The table below gives the substitution energy, maximum gap near the Fermi level and change in volume per atom of 11 zinc-doped crystals, calculated with r2SCAN in VASP.

| crystal | crystal structure | defect | substitution energy (eV) | max. gap near the Fermi level (eV) | change in volume (%) |
|---|---|---|---|---|---|
| Al5As3P2 | R3m | Zn-doped, cell of 30 atoms | 1.5 | 1.432 | -0.189 |
| AlN | zinc blende | Zn-doped, cell of 54 atoms | 4.8 | 3.496 | 0.578 |
| TlS | I4/mcm | Zn-doped, cell of 32 atoms | -0.5 | 0.659 | -3.337 |
| GaIn5N6 | P31m | Zn-doped, cell of 36 atoms | 1.6 | 0.386 | -1.229 |
| ScAlO3 | R32 | Zn-doped, cell of 40 atoms | 6.1 | 4.724 | 1.345 |
| InI | Cmcm | Zn-doped, cell of 28 atoms | 1.5 | 0.867 | -3.676 |
| Al2CdS4 | I-4 | Zn-doped, cell of 35 atoms | 2.9 | 3.086 | 0.379 |
| AlGaAg2Se4 | I-4 | Zn-doped, cell of 32 atoms | 1.6 | 1.218 | -0.121 |
| AlCuO2 | P6_3/mmc | Zn-doped, cell of 32 atoms | 0.8 | 1.182 | 0.805 |
| AlIn5As4P2 | Pmm2 | Zn-doped, cell of 24 atoms | 0.7 | 0.670 | -2.091 |
| TaAlO4 | Cmmm | Zn-doped, cell of 24 atoms | 6.1 | 2.594 | 2.523 |

In the table, Zn-doped TaAlO4 has the largest change in volume per atom and Zn-doped InI the smallest change in volume per atom, with values of 2.523 % and -3.676 % respectively. Crystals with a larger change in volume per atom tend, on the whole, to have a larger maximum gap near the Fermi level as well. This does not hold for Zn-doped GaIn5N6 and Zn-doped InI. The change in volume per atom of Zn-doped GaIn5N6 is larger, at -1.229 % against -3.676 %, but its maximum gap near the Fermi level is smaller, at 0.386 eV against 0.867 eV. Comparing Zn-doped AlCuO2 with Zn-doped Al5As3P2 gives a further counterexample: the change in volume per atom is 0.805 % for Zn-doped AlCuO2 and -0.189 % for Zn-doped Al5As3P2, whereas the maximum gap near the Fermi level is 1.182 eV for Zn-doped AlCuO2 and 1.432 eV for Zn-doped Al5As3P2, so the maximum gap near the Fermi level of Zn-doped AlCuO2 is smaller despite its larger change in volume per atom. The mean change in volume per atom is 0.404 % for the 8 crystals that contain aluminium, against -2.747 % for the rest.

The defect energies are for neutral defects, with atoms exchanged with the pure elements.